Table of maximum shift of a host atom, density of states near the Fermi level, defect formation energy and outward shift of the neighbours for point defects in crystals that contain titanium

Here are 6 point defects in crystals that contain titanium. The columns show maximum shift of a host atom, density of states near the Fermi level, defect formation energy and outward shift of the neighbours. These are calculated values. The method is PBEsol, and the program is the unnamed code.

```
crystal,crystal structure,defect,max. shift of a host atom (Å),DOS within 0.4 eV of the Fermi level (states/eV per atom),defect formation energy (eV),mean outward shift of neighbours (Å)
Ti3PtSi4,Pm,"Ti vacancy (site 2 of 3), cell of 31 atoms",0.17,0.57,1.907,-0.09
TiSi2,Cmcm,"Si vacancy (8-fold site), cell of 29 atoms",0.12,0.33,0.548,-0.03
Ti3NbSi3Ge,Pm,"Si vacancy (site 2 of 3), cell of 31 atoms",0.11,0.67,2.386,-0.03
TiNbAl12W2,Pmmm,"W-on-Al antisite (site 1 of 6), cell of 32 atoms",0.03,0.36,1.128,-0.01
Hf3TiN4,C2/m,"Hf vacancy (site 3 of 4), cell of 47 atoms",0.13,0.32,2.952,0.04
Hf2Ti2C3N,R-3m,"N vacancy, cell of 31 atoms",0.09,0.25,2.769,0.08
```

Compare the outward shift of the neighbours with the density of states near the Fermi level. Crystals with a larger outward shift of the neighbours mostly have a lower density of states near the Fermi level. This is a tendency, not a rule. Not every pair fits. The Si vacancy in Ti3NbSi3Ge has the larger outward shift of the neighbours, -0.03 Å compared with -0.09 Å for the Ti vacancy in Ti3PtSi4. Its density of states near the Fermi level, 0.67 states/eV per atom, is higher than the 0.57 states/eV per atom of the Ti vacancy in Ti3PtSi4. Among these crystals, the N vacancy in Hf2Ti2C3N has the largest outward shift of the neighbours. The Ti vacancy in Ti3PtSi4 has the smallest one.

Two conventions apply. The defects are neutral. Atoms are exchanged with the pure elements.